**Computed volume per atom and basal-plane lattice thermal conductivity at 300 K for a set of crystals that contain selenium**

Using VASP, we computed the volume per atom and basal-plane lattice thermal conductivity at 300 K of 6 crystals that contain selenium at the r2SCAN+D3(BJ) level. The results are listed in the table. Unlike the other columns, the mean atomic mass does not result from the calculations and is obtained from the formula alone.

| crystal | structure | mean atomic mass (u) | volume per atom (Å³) | basal-plane lattice thermal conductivity at 300 K (W/(m K)) |
|---|---|---|---|---|
| InSe | R3m | 96.90 | 29.530 | 12 |
| SnSe2 | CdI2 type | 92.22 | 26.287 | 9 |
| AlSe | P-6m2 | 52.98 | 24.859 | 36 |
| GaSe | P-6m2 | 74.35 | 24.536 | 25 |
| MoSeS | P-6m2 | 68.99 | 19.116 | 69 |
| BSe | P-3m1 | 44.89 | 16.219 | 112 |

Values of the basal-plane lattice thermal conductivity at 300 K span the interval between 9 W/(m K), found for SnSe2, and 112 W/(m K), found for BSe. The basal-plane lattice thermal conductivity at 300 K and the mean atomic mass are inversely correlated: where the basal-plane lattice thermal conductivity at 300 K is higher, the mean atomic mass is usually lower. Comparing InSe and SnSe2 shows a deviation from this behaviour, since InSe combines a higher basal-plane lattice thermal conductivity at 300 K (12 W/(m K) against 9 W/(m K)) with a mean atomic mass that is higher (96.90 u against 92.22 u).